Here we turn to 18 crystals of space group P-31m. Their bulk modulus, formation energy, mean nearest-neighbour distance and shear modulus, as listed in the table, come from calculations with MACE-MPA-0 performed in MACE 0.3.16.

<table>
<tr><th>crystal</th><th>bulk modulus (GPa)</th><th>formation energy (eV/atom)</th><th>mean nearest-neighbour distance (Å)</th><th>shear modulus (GPa)</th></tr>
<tr><td>TiCr2Mo3N6</td><td>409.9</td><td>−0.648</td><td>2.1032</td><td>194.45</td></tr>
<tr><td>Ti2CrMo3N6</td><td>371.7</td><td>−0.809</td><td>2.1226</td><td>172.90</td></tr>
<tr><td>Zr6C5N</td><td>227.6</td><td>−0.909</td><td>2.3379</td><td>143.13</td></tr>
<tr><td>Ni2Rh7</td><td>260.9</td><td>0.035</td><td>2.6465</td><td>124.74</td></tr>
<tr><td>Cr2N</td><td>265.0</td><td>−0.423</td><td>1.9212</td><td>110.68</td></tr>
<tr><td>Hf4CS2N</td><td>172.2</td><td>−1.483</td><td>2.3693</td><td>101.19</td></tr>
<tr><td>Nb6CN2</td><td>252.4</td><td>−0.751</td><td>2.1792</td><td>91.48</td></tr>
<tr><td>W2N</td><td>280.9</td><td>−0.137</td><td>2.1221</td><td>87.78</td></tr>
<tr><td>Mo2N</td><td>290.5</td><td>−0.293</td><td>2.1046</td><td>82.90</td></tr>
<tr><td>Mn2N</td><td>101.3</td><td>−0.366</td><td>1.9419</td><td>81.62</td></tr>
<tr><td>AlGaIn2O4</td><td>129.0</td><td>−1.857</td><td>2.0619</td><td>64.44</td></tr>
<tr><td>V6PN2</td><td>201.5</td><td>−0.731</td><td>2.0143</td><td>62.12</td></tr>
<tr><td>LiScPb2O6</td><td>123.4</td><td>−1.726</td><td>2.1040</td><td>60.13</td></tr>
<tr><td>Li3AlGa2O6</td><td>125.1</td><td>−2.273</td><td>2.0183</td><td>55.93</td></tr>
<tr><td>SrCaSb4O12</td><td>94.4</td><td>−2.098</td><td>2.0728</td><td>49.90</td></tr>
<tr><td>Al2GaIn3Cu6O12</td><td>128.9</td><td>−1.538</td><td>1.9203</td><td>43.43</td></tr>
<tr><td>HgAs2O6</td><td>130.5</td><td>−1.184</td><td>1.9304</td><td>39.14</td></tr>
<tr><td>La10Sn6ICl</td><td>44.5</td><td>−0.993</td><td>3.2654</td><td>26.00</td></tr>
</table>

No crystal in the table exceeds TiCr2Mo3N6 in shear modulus (194.45 GPa), and none falls below La10Sn6ICl (26.00 GPa). The table shows a general tendency for the bulk modulus to rise with the shear modulus, even if individual crystals depart from it. Counter to this trend, the shear modulus of Zr6C5N (143.13 GPa) is higher than that of Mo2N (82.90 GPa), and yet the bulk modulus of Zr6C5N (227.6 GPa) is lower than that of Mo2N (290.5 GPa). In the series Cr2N 110.68 GPa, Mo2N 82.90 GPa, W2N 87.78 GPa, one element is replaced at each step by the next member down its group, but the shear modulus does not change in one direction throughout. Similar as they are in shear modulus (82.90 GPa for Mo2N, 81.62 GPa for Mn2N), these two crystals are far apart in bulk modulus (290.5 GPa and 101.3 GPa).